# Computed mean nearest-neighbour distance and surface energy for films with (11-20) faces

We calculate mean nearest-neighbour distance and surface energy for 8 films with (11-20) faces with PET-OMat-S, running UPET 0.3.1, and list the results below.

```json
[
  {"crystal": "TaN(11-20)", "crystal structure": "WC type", "film": "7.4 Å", "mean nearest-neighbour distance (Å)": 2.1431, "surface energy (J/m²)": 2.6},
  {"crystal": "TiMoN(11-20)", "crystal structure": "P3m1", "film": "4.5 Å", "mean nearest-neighbour distance (Å)": 1.9899, "surface energy (J/m²)": 2.5},
  {"crystal": "SiC(11-20)", "crystal structure": "NiAs type", "film": "8.6 Å", "mean nearest-neighbour distance (Å)": 1.9343, "surface energy (J/m²)": 2.5},
  {"crystal": "CoPt(11-20)", "crystal structure": "R-3m", "film": "6.8 Å", "mean nearest-neighbour distance (Å)": 2.5932, "surface energy (J/m²)": 2.2},
  {"crystal": "NiPd(11-20)", "crystal structure": "WC type", "film": "8.1 Å", "mean nearest-neighbour distance (Å)": 2.4883, "surface energy (J/m²)": 1.6},
  {"crystal": "MnCoGe(11-20)", "crystal structure": "P6_3/mmc", "film": "6.0 Å", "mean nearest-neighbour distance (Å)": 2.4412, "surface energy (J/m²)": 1.6},
  {"crystal": "Y2Ni2BiSb(11-20)", "crystal structure": "R3m", "film": "4.5 Å", "mean nearest-neighbour distance (Å)": 2.5673, "surface energy (J/m²)": 1.0},
  {"crystal": "GaAlSb2(11-20)", "crystal structure": "R3m", "film": "6.5 Å", "mean nearest-neighbour distance (Å)": 2.6844, "surface energy (J/m²)": 0.5}
]
```

- The surface energy and the mean nearest-neighbour distance tend to move in opposite directions: a higher surface energy usually comes with a smaller mean nearest-neighbour distance.
- Compare TaN(11-20) with SiC(11-20): the surface energy of TaN(11-20) is higher (2.6 J/m² against 2.5 J/m²), and still its mean nearest-neighbour distance is larger, at 2.1431 Å against 1.9343 Å.
- The mean nearest-neighbour distance is largest for GaAlSb2(11-20) (2.6844 Å) and smallest for SiC(11-20) (1.9343 Å).